### Band gaps of crystals of space group P4_12_12

Here we look at 9 crystals of space group P4_12_12. Their band gaps, given in the table, come from calculations with PBEsol carried out in VASP. The mean atomic mass is simply obtained from the formula of each crystal, not from the calculations.

| crystal | mean atomic mass (u) | band gap (eV) |
|---|---|---|
| ZnP2 | 42.4 | 1.339 |
| NaFeO2 | 27.7 | 1.402 |
| GeS2 | 45.6 | 1.685 |
| LiInO2 | 38.4 | 1.722 |
| TeO2 | 53.2 | 2.816 |
| LiGaO2 | 27.2 | 3.274 |
| TiO2 | 26.6 | 3.285 |
| KAlO2 | 24.5 | 3.838 |
| LiAlO2 | 16.5 | 4.628 |

The band gap is largest for LiAlO2, at 4.628 eV, and smallest for ZnP2, at 1.339 eV. If we order the crystals by band gap, the mean atomic mass mostly decreases along the list, so a larger band gap tends to come with a lower mean atomic mass. TeO2 and NaFeO2 go against this tendency. TeO2 has the larger band gap (2.816 eV against 1.402 eV), yet its mean atomic mass is higher: 53.2 u against 27.7 u.